### Crystals that contain copper: formation energy, volume per atom and minimum direct gap

For 10 crystals that contain copper I calculated the formation energy, volume per atom and minimum direct gap with LDA, using CP2K 2026.2, and collected the results in the table below. Unlike the other columns, the mean atomic mass is simply worked out from the formula.

| crystal | formation energy (eV/atom) | mean atomic mass (u) | volume per atom (Å³) | minimum direct gap (eV) |
|---|---|---|---|---|
| ScCuI3Br (Cm) | -1.3125 | 94.9 | 29.8 | 0.3 |
| GaInCu2S4 (I-4) | -0.6797 | 55.0 | 19.1 | 0.4 |
| AlGaCu2S4 (I-4) | -0.8583 | 44.0 | 17.7 | 1.3 |
| CuSbF4 (R-3m) | -1.7566 | 43.5 | 13.0 | 0.8 |
| AlCuF4 (P-43m) | -2.6036 | 27.8 | 12.8 | 0.5 |
| ScCuSn2O6 (Amm2) | -1.7123 | 44.2 | 12.6 | 0.3 |
| GaInCu2O4 (R-3m) | -1.3607 | 47.0 | 12.1 | 1.1 |
| AlInCu2O4 (P-3m1) | -1.7047 | 41.6 | 11.5 | 1.4 |
| ScAlCu2O4 (P-3m1) | -2.4208 | 32.9 | 10.9 | 2.1 |
| AlGaCu2O4 (P2/m) | -1.9288 | 36.0 | 10.2 | 1.5 |

In this set, ScCuI3Br has the largest volume per atom, 29.8 Å³, and AlGaCu2O4 the smallest, 10.2 Å³. There is a general tendency for the volume per atom to be smaller when the minimum direct gap is larger, but it is a tendency, not a strict rule. AlGaCu2S4 and ScCuSn2O6 go against the trend. The minimum direct gap is larger for AlGaCu2S4 (1.3 eV versus 0.3 eV), but the volume per atom of AlGaCu2S4 (17.7 Å³) is larger than that of ScCuSn2O6 (12.6 Å³). The mean volume per atom is 11.5 Å³ for the 5 crystals that contain oxygen and 18.5 Å³ for all the others.

As a rule, LDA underestimates volumes slightly, so the densities come out slightly high.